**Computed density and volume per atom for crystals that contain gallium**

Below are 12 crystals that contain gallium. The columns give their density and volume per atom. These values come from PBE calculations in the unnamed code. The mean atomic mass is not a calculated result. It follows from the formula.

| crystal | structure | mean atomic mass (u) | density (g/cm³) | volume per atom (Å³) |
|---|---|---|---|---|
| GaBiSe2 | P4/mmm | 109 | 7.02 | 25.8 |
| GaGeSb2 | P6_3/mmc | 96 | 6.42 | 24.9 |
| GaSb | P4_12_12 | 96 | 5.38 | 29.5 |
| Al2Ga3Sb3 | R-3m | 79 | 4.71 | 27.7 |
| Ga2BAs3 | P6/mmm | 63 | 3.87 | 26.8 |
| Ga2F | P6_3mc | 53 | 5.21 | 16.8 |
| Ga3B2As | P3m1 | 51 | 5.72 | 14.8 |
| Ga2Cl3 | P-3m1 | 49 | 2.99 | 27.3 |
| GaInBN3 | P1 | 40 | 5.82 | 11.3 |
| Be3Ga2 | Pm-3m | 33 | 3.53 | 15.7 |
| GaO4 | I4/mmm | 27 | 4.08 | 10.9 |
| Al5GaN6 | Cmmm | 24 | 4.61 | 8.7 |

- The mean atomic mass mostly grows with the volume per atom. A few crystals may break this pattern.
- Compare Al2Ga3Sb3 with GaBiSe2. The volume per atom is larger for Al2Ga3Sb3, at 27.7 Å³ against 25.8 Å³. The mean atomic mass of Al2Ga3Sb3, 79 u, is nevertheless lower than that of GaBiSe2, 109 u.
- Ga2Cl3 and GaGeSb2 are also an exception. Ga2Cl3 has the larger volume per atom, with 27.3 Å³ against 24.9 Å³. Yet its mean atomic mass is lower, with 49 u against 96 u.
- The largest volume per atom belongs to GaSb, with 29.5 Å³. The smallest belongs to Al5GaN6, with 8.7 Å³.
- Consider the 3 crystals that contain antimony. On average their volume per atom is 27.4 Å³. The other crystals average 17.6 Å³.